The table below lists band gaps for 17 crystals that contain caesium, calculated with LDA in Elk. The structures had been relaxed with r2SCAN beforehand. Mean atomic mass comes from the formula alone, not from the calculations. LDA tends to give band gaps below the measured values. Whether every crystal listed can be made is not something these calculations tell you. Some are known only as calculated structures.

| crystal | structure | band gap (eV) | mean atomic mass (u) |
|---|---|---|---|
| CsCd4AsN2 | P4/mmm | 0.00 | 85.7 |
| CsAu | CsCl type | 0.92 | 164.9 |
| Cs2MnTe2 | Ibam | 0.82 | 115.2 |
| CsSnBrCl2 | P4/mmm | 0.45 | 80.5 |
| Cs2TeCl6 | Fm-3m | 2.56 | 67.3 |
| Cs2O | Pnnm | 0.79 | 93.9 |
| CsZnBi | P4/nmm | 0.00 | 135.8 |
| CsSnIBrCl | Pmmm | 0.32 | 98.8 |
| CsSnI3 | cubic perovskite | 0.36 | 126.5 |
| CsZn4AsN2 | P4/mmm | 0.00 | 62.2 |
| CsBr | CsCl type | 4.03 | 106.4 |
| Cs2O | R-3m | 0.80 | 93.9 |
| CsH | rock salt | 1.96 | 67.0 |
| CsBiTe2 | R-3m | 0.92 | 149.3 |
| Cs3YBr6 | Fm-3m | 3.74 | 96.7 |
| CsCl | CsCl type | 4.79 | 84.2 |
| CsK2Sb | Heusler | 0.78 | 83.2 |

With mean atomic mass at 84.2 u and 83.2 u, CsCl and CsK2Sb are almost equal there, yet their band gap differs: 4.79 eV against 0.78 eV. In this set, band gap does not follow mean atomic mass in any clear way.